Maximum shift of a host atom, outward shift of the neighbours and defect formation energy in a set of point defects in crystals that contain selenium

I calculated the maximum shift of a host atom, outward shift of the neighbours and defect formation energy of 12 point defects in crystals that contain selenium with PET-OMat-S in UPET 0.3.1 and list the results in the table below.

| crystal | crystal structure | defect | max. shift of a host atom (Å) | mean outward shift of neighbours (Å) | defect formation energy (eV) |
|---|---|---|---|---|---|
| Pb2TeSe | R-3m | Te-on-Se antisite, cell of 32 atoms | 0.11 | 0.089 | 0.353 |
| Ge2TeSe2S | – | S-on-Ge antisite (next to 2 S and 4 Se), sheet, cell of 36 atoms | 0.17 | 0.018 | 1.706 |
| Nb3ReSe8 | – | Se vacancy (site 2 of 4), sheet, cell of 35 atoms | 0.14 | -0.005 | 2.478 |
| RuSe2 | Pa-3 | Ru-on-Se antisite, cell of 24 atoms | 0.06 | -0.048 | 4.259 |
| Cd4SeS3 | P3m1 | S-on-Se antisite, cell of 32 atoms | 0.11 | -0.079 | -0.079 |
| Ga2TeSe | – | Se vacancy, sheet, cell of 35 atoms | 0.12 | -0.097 | 2.894 |
| Sn3TeSe2 | P-3m1 | Sn-on-Te antisite, cell of 24 atoms | 0.12 | -0.119 | 1.509 |
| Al3GaIn4Se12 | R3 | In vacancy (site 3 of 4), cell of 39 atoms | 0.39 | -0.130 | 3.184 |
| Cd2SeS | P-4m2 | Cd vacancy, cell of 31 atoms | 0.28 | -0.139 | 3.546 |
| NbCu3Se2S2 | Cmm2 | Nb vacancy, cell of 31 atoms | 0.26 | -0.148 | 5.361 |
| ZnBeSe2 | R3m | Be-on-Zn antisite, cell of 28 atoms | 0.18 | -0.169 | -0.306 |
| ZnSe | R3m | Se vacancy (site 2 of 4), cell of 31 atoms | 0.90 | -0.244 | 3.486 |

As a rule, though not without exceptions, the crystals with a larger outward shift of the neighbours are those whose maximum shift of a host atom is smaller. An exception: the S-on-Ge antisite in Ge2TeSe2S has a larger outward shift of the neighbours than the S-on-Se antisite in Cd4SeS3 (0.018 Å against -0.079 Å), yet its maximum shift of a host atom of 0.17 Å is larger than the 0.11 Å of the S-on-Se antisite in Cd4SeS3. In terms of outward shift of the neighbours, the Te-on-Se antisite in Pb2TeSe (0.089 Å) and the Se vacancy in ZnSe (-0.244 Å) mark the two ends of the set. I consider neutral defects only, with energies taken relative to the pure elements as the reservoirs for exchanged atoms.